Listed below are volume per atom, density and formation energy of 8 crystals of space group P-6m2. All values were calculated with RPBE using Quantum ESPRESSO.

<table>
<tr><th>crystal</th><th>volume per atom (Å³)</th><th>density (g/cm³)</th><th>formation energy (eV/atom)</th></tr>
<tr><td>HfWN2</td><td>11.270</td><td>14.4</td><td>-0.695</td></tr>
<tr><td>WMoN2</td><td>10.404</td><td>12.3</td><td>-0.059</td></tr>
<tr><td>TaNbN2</td><td>11.068</td><td>11.3</td><td>-0.993</td></tr>
<tr><td>VWN2</td><td>9.661</td><td>11.3</td><td>-0.548</td></tr>
<tr><td>TaNbC2</td><td>11.755</td><td>10.5</td><td>-0.213</td></tr>
<tr><td>TaNbP2</td><td>16.172</td><td>8.6</td><td>-0.947</td></tr>
<tr><td>Fe2CoNi</td><td>11.648</td><td>8.2</td><td>0.045</td></tr>
<tr><td>Cd2BiCl</td><td>35.420</td><td>5.5</td><td>-0.316</td></tr>
</table>

Where the density is higher, the volume per atom is mostly smaller. An exception is HfWN2. Its density, 14.4 g/cm³, is higher than that of VWN2, 11.3 g/cm³, but its volume per atom, 11.270 Å³, is larger than the 9.661 Å³ of VWN2.

Although the atoms of HfWN2 take up more room than those of VWN2, HfWN2 is denser. The reason is the mean atomic mass, 98 u for HfWN2 against 66 u for VWN2. Averaged over the 4 crystals that contain nitrogen, the density is 12.3 g/cm³, against 8.2 g/cm³ for the rest. At the ends of the density range stand Cd2BiCl, with 5.5 g/cm³, and HfWN2, with 14.4 g/cm³.